The table below lists 15 crystals of space group Cm that contain nitrogen with their mean nearest-neighbour distance and lattice parameter c. All values were calculated with optB88-vdW in SIESTA.

```
crystal,mean nearest-neighbour distance (Å),c (Å)
Al4SbN3,1.996,6.4984
Al4AsN3,1.995,5.8404
Zr2HfMoN4,2.258,5.3331
Ga3AlN4,1.942,5.5456
ZrGePb2N4,2.050,5.5229
Hf3Nb3C2N4,2.237,5.5478
Mg2ZrGeN4,1.945,5.5448
YScIn2N4,2.315,5.7558
ZrPt2GeN4,1.952,5.3720
AlIn3N4,2.050,6.0333
NaLiSi4N6,1.813,4.8819
ZrNi2GeN4,1.886,5.6438
Y3AlN4,2.103,6.7134
Al4PN3,1.982,5.7685
Zr2HfMoC2N2,2.255,5.5510
```

The mean nearest-neighbour distance ranges from 1.813 Å for NaLiSi4N6 up to 2.315 Å for YScIn2N4. Sorting by mean nearest-neighbour distance does not bring any clear order into lattice parameter c for this set.